# Point defects in crystals that contain arsenic: maximum shift of a host atom and outward shift of the neighbours

Each row gives the calculated maximum shift of a host atom and outward shift of the neighbours of one of 9 point defects in crystals that contain arsenic (PBEsol, GPAW).

| crystal | crystal structure | defect | max. shift of a host atom (Å) | mean outward shift of neighbours (Å) |
|---|---|---|---|---|
| AlGa4As5 | Imm2 | As vacancy (next to 1 Al and 3 Ga), cell of 29 atoms | 0.58 | −0.259 |
| Ga3Sb2As | I-4m2 | As-on-Sb antisite, cell of 30 atoms | 0.14 | −0.129 |
| Nb2AsC | P6_3/mmc | Nb vacancy, cell of 31 atoms | 0.08 | −0.024 |
| BAs | – | As-on-B antisite, sheet, cell of 32 atoms | 0.61 | 0.019 |
| Al4AsP3 | P-43m | As-on-P antisite, cell of 32 atoms | 0.06 | 0.063 |
| Ca2AsCl | P3m1 | Cl-on-As antisite, +1.5% biaxial strain in the (0001) plane, cell of 36 atoms | 0.22 | 0.085 |
| Ga5SbAs4 | Cm | As-on-Ga antisite (site 5 of 5), cell of 30 atoms | 0.15 | 0.100 |
| AlGa5As6 | P3m1 | As-on-Ga antisite (site 4 of 5), cell of 36 atoms | 0.14 | 0.118 |
| Ga2SbAs | P-4m2 | Sb-on-As antisite, cell of 32 atoms | 0.13 | 0.131 |

The As-on-B antisite in BAs has the largest maximum shift of a host atom in the table, 0.61 Å, and the As-on-P antisite in Al4AsP3 the smallest, 0.06 Å. Here outward shift of the neighbours and maximum shift of a host atom vary without a clear connection.